## Computed product of resistivity and mean free path and basal-plane Drude plasma energy of selected crystals of four elements

Calculated values of product of resistivity and mean free path and basal-plane Drude plasma energy are given below for 13 crystals of four elements. All were obtained with PBE in VASP.

```
crystal,structure,resistivity × mean free path (×10⁻¹⁶ Ω m²),basal-plane Drude plasma energy (eV)
HfNbCrN3,I4mm,9.271,7.4
Zr2NbCN2,P3m1,9.738,6.4
CuAuPd3Sn,P3m1,11.137,6.0
Al3NiPtRu,P4mm,13.165,5.8
Zr2NbCN2,P-3m1,10.511,5.8
HfTiCN,P4/mmm,10.407,5.7
ZrHf2C2N,I4mm,14.022,5.5
ZrWMoC2,R3m,9.534,4.8
YNi2B2C,I4/mmm,10.125,4.7
MnCoNiPt,P4mm,7.116,4.7
NbVCN,P3m1,10.063,4.4
HfNiRuSi2,I-4m2,12.799,3.9
TiWMoC2,R3m,10.724,3.6
```

The product of resistivity and mean free path is largest for ZrHf2C2N, with 14.022 ×10⁻¹⁶ Ω m², and smallest for MnCoNiPt, with 7.116 ×10⁻¹⁶ Ω m². For the crystals listed, the basal-plane Drude plasma energy shows no clear dependence on the product of resistivity and mean free path.